# Table of defect formation energy and maximum gap near the Fermi level across point defects in crystals that contain bromine

For 6 point defects in crystals that contain bromine we calculated the defect formation energy and maximum gap near the Fermi level with LDA, using GPAW. The results are collected in the table below.

| crystal | crystal structure | defect | defect formation energy (eV) | max. gap near the Fermi level (eV) |
|---|---|---|---|---|
| CsPb2Br5 | I4/mcm | Br vacancy (4-fold site), cell of 31 atoms | 3.5 | 2.44 |
| RbKIBr | R3m | Br-on-I antisite, cell of 28 atoms | −0.4 | 3.67 |
| Na2BrCl | R-3m | Na-on-Br antisite, cell of 28 atoms | 5.3 | 3.16 |
| MgSn2Br6 | P-31m | Mg-on-Sn antisite, cell of 27 atoms | −2.2 | 1.76 |
| CsPbBr3 | I4/mcm | Br vacancy (6-fold site), cell of 29 atoms | 3.4 | 1.18 |
| Cu2BrCl | P2_13 | Br-on-Cl antisite, cell of 32 atoms | 0.2 | 0.30 |

There is no clear connection here between defect formation energy and maximum gap near the Fermi level. The maximum gap near the Fermi level spans a range from 0.30 eV for the Br-on-Cl antisite in Cu2BrCl up to 3.67 eV for the Br-on-I antisite in RbKIBr. We consider neutral defects only, and the energies assume atoms are exchanged with the pure elements.